I ran PBEsol calculations in VASP 6.6.1 for 10 point defects in crystals that contain aluminium, and the table collects their maximum shift of a host atom and outward shift of the neighbours.

| crystal | crystal structure | defect | max. shift of a host atom (Å) | mean outward shift of neighbours (Å) |
|---|---|---|---|---|
| Mg7Al | P-6m2 | Mg vacancy (site 3 of 3), cell of 47 atoms | 0.04 | -0.038 |
| ScAlGa2N4 | P-42m | Al-on-Sc antisite, cell of 32 atoms | 0.14 | -0.142 |
| AlGa3P4 | Pmm2 | Al-on-P antisite (next to 4 Ga), cell of 32 atoms | 0.12 | 0.103 |
| AlGaAsP | Pmm2 | Ga-on-As antisite, cell of 32 atoms | 0.21 | 0.009 |
| Al4Cu4PdSn | Cm | Al-on-Cu antisite (next to 4 Al, 3 Cu, 1 Pd and 2 Sn), cell of 30 atoms | 0.14 | 0.045 |
| Al2GaIn2As5 | R3m | As vacancy (next to 3 Ga and 1 In), cell of 29 atoms | 1.07 | -0.236 |
| AlInCu2O4 | P-3m1 | Cu-on-In antisite, cell of 32 atoms | 0.09 | -0.085 |
| AlCoNiRu | F-43m | Al-on-Ni antisite, cell of 32 atoms | 0.03 | 0.020 |
| GaAlSb2 | R3m | Ga vacancy, cell of 27 atoms | 0.34 | -0.334 |
| Al3As2P | Cc | Al vacancy (site 2 of 3), cell of 35 atoms | 0.26 | -0.166 |

Of all entries, the Al-on-P antisite in AlGa3P4 has the largest outward shift of the neighbours, at 0.103 Å, and the Ga vacancy in GaAlSb2 has the smallest, at -0.334 Å. Where the outward shift of the neighbours is larger, the maximum shift of a host atom is usually smaller. One exception is the Al-on-Cu antisite in Al4Cu4PdSn: its outward shift of the neighbours is larger than that of the Mg vacancy in Mg7Al (0.045 Å against -0.038 Å), yet its maximum shift of a host atom is larger (0.14 Å against 0.04 Å).